Here we collect 12 crystals that contain germanium. For each, the Poisson's ratio, formation energy and longitudinal speed of sound were calculated with SevenNet-0, using SevenNet.

```
crystal      structure  Poisson's ratio  formation energy (eV/atom)  longitudinal speed of sound (km/s)
HfSi2GeO8         Immm            0.288                     -2.5009                               8.216
TiRuGe2O8         Imm2            0.305                     -1.7876                               7.510
MgZnGeO4          Imma            0.304                     -1.9569                               7.197
MgGeO3              Cm            0.292                     -1.9747                               5.997
Sr4GeSnO8         C2/m            0.282                     -2.4345                               5.710
CoNiSiGe        Pmn2_1            0.385                     -0.4179                               5.482
CoSiGe          P4/mmm            0.417                     -0.3367                               4.980
Pd4Si3Ge        P2_1/m            0.405                     -0.5308                               4.559
IrRuSiGe        Pmn2_1            0.372                     -0.5173                               4.544
NiPtSiGe            Pm            0.396                     -0.5109                               4.361
GeSn       zinc blende            0.371                      0.0367                               3.273
Ba2GeTe3         P-3m1            0.276                     -1.2033                               3.202
```

For the Poisson's ratio, the two extremes are CoSiGe, at 0.417, and Ba2GeTe3, at 0.276. Crystals with a higher Poisson's ratio mostly have a higher formation energy as well, although this is a tendency rather than a strict rule. An exception appears with Pd4Si3Ge and GeSn. The formation energy of Pd4Si3Ge is lower (-0.5308 eV/atom, against 0.0367 eV/atom for GeSn), even though Pd4Si3Ge has the higher Poisson's ratio (0.405, against 0.371). The mean Poisson's ratio is 0.294 among the 5 crystals that contain oxygen and 0.375 among the rest.